This table holds 7 gallium-doped crystals that contain oxygen. The substitution energy and distance to the site's neighbours shown for each were calculated with PBE in VASP.

```
crystal    crystal structure                      defect  substitution energy (eV)  mean distance to neighbours (Å)
ScNbSi2O8              I-4m2  Ga-doped, cell of 36 atoms                       5.4                           1.8149
SnSiO4                C222_1  Ga-doped, cell of 24 atoms                       1.1                           1.8505
Ba2HfTiO6              Fm-3m  Ga-doped, cell of 40 atoms                       7.2                           2.0855
Si2N2O                Cmc2_1  Ga-doped, cell of 30 atoms                       4.1                           1.8839
MgZn3O4                 P3m1  Ga-doped, cell of 32 atoms                      -0.1                           1.9205
Si3GeO8                 Cmmm  Ga-doped, cell of 24 atoms                       4.2                           1.9475
ZnO                rock salt  Ga-doped, cell of 32 atoms                       0.2                           2.0662
```

Of all entries, Ga-doped Ba2HfTiO6 has the largest distance to the site's neighbours, at 2.0855 Å, and Ga-doped ScNbSi2O8 the smallest, at 1.8149 Å. Among these crystals, knowing the substitution energy tells me little about the distance to the site's neighbours. I split the table into the 4 crystals that contain silicon and the remaining ones. Their mean distances to the site's neighbours are 1.8742 Å and 2.0241 Å.

The defects are neutral, and their energies are given for atoms exchanged with the pure elements.